### The minimum direct gap, formation energy, density and maximum zone-centre phonon frequency without LO shift of selected crystals that contain barium, as calculated

For 12 crystals that contain barium, we report the minimum direct gap, formation energy, density and maximum zone-centre phonon frequency without LO shift as obtained from calculations with PBEsol, run in the unnamed plane-wave code.

```
crystal     structure  minimum direct gap (eV)  formation energy (eV/atom)  density (g/cm³)  max. phonon at Γ, no LO shift (cm⁻¹)
BaS         rock salt                    2.128                       -2.16              4.4                                144.99
BaSrHfSnO6       Pmmm                    3.610                       -2.86              7.4                                786.79
BaCaTi2O6        Amm2                    2.494                       -3.21              5.1                                757.03
BaAs            P-6m2                    0.676                       -1.03              5.1                                189.00
Ba2ScAl3O8         P3                    3.899                       -3.10              4.0                                950.45
BaWSe4         I4_1/a                    0.926                       -0.76              5.7                                317.02
BaSrPb2O6        Imm2                    0.407                       -1.78              8.0                                592.36
BaScIO2          Cmcm                    2.951                       -2.84              4.8                                624.20
BaCaTi2O6        P4mm                    2.303                       -3.20              5.1                                806.76
Ba2MgAs2       Cmc2_1                    0.936                       -1.06              4.7                                253.18
BaTe3         P-42_1m                    0.713                       -0.92              6.6                                144.94
BaSr2Ti3O9      P-3m1                    2.069                       -3.24              5.5                                795.58
```

The maximum zone-centre phonon frequencies without LO shift and formation energies in the table broadly move in opposite directions, so that a crystal with a higher maximum zone-centre phonon frequency without LO shift usually has a lower formation energy. One departure from this trend is BaWSe4: its maximum zone-centre phonon frequency without LO shift of 317.02 cm⁻¹ is higher than that of BaS (144.99 cm⁻¹), yet its formation energy, -0.76 eV/atom, is higher than the -2.16 eV/atom of BaS. The same kind of departure appears when Ba2ScAl3O8 is compared with BaCaTi2O6 (Amm2). The maximum zone-centre phonon frequency without LO shift of Ba2ScAl3O8 is higher, at 950.45 cm⁻¹ versus 757.03 cm⁻¹, while its formation energy is higher, at -3.10 eV/atom versus -3.21 eV/atom. The formation energy is highest for BaWSe4, with -0.76 eV/atom, and lowest for BaSr2Ti3O9, with -3.24 eV/atom. The maximum zone-centre phonon frequency without LO shift hardly separates BaS (144.99 cm⁻¹) from BaTe3 (144.94 cm⁻¹), while the formation energy does: -2.16 eV/atom against -0.92 eV/atom. Averaged over the 7 crystals that contain oxygen, the formation energy is -2.89 eV/atom. For the remaining crystals the mean is -1.19 eV/atom.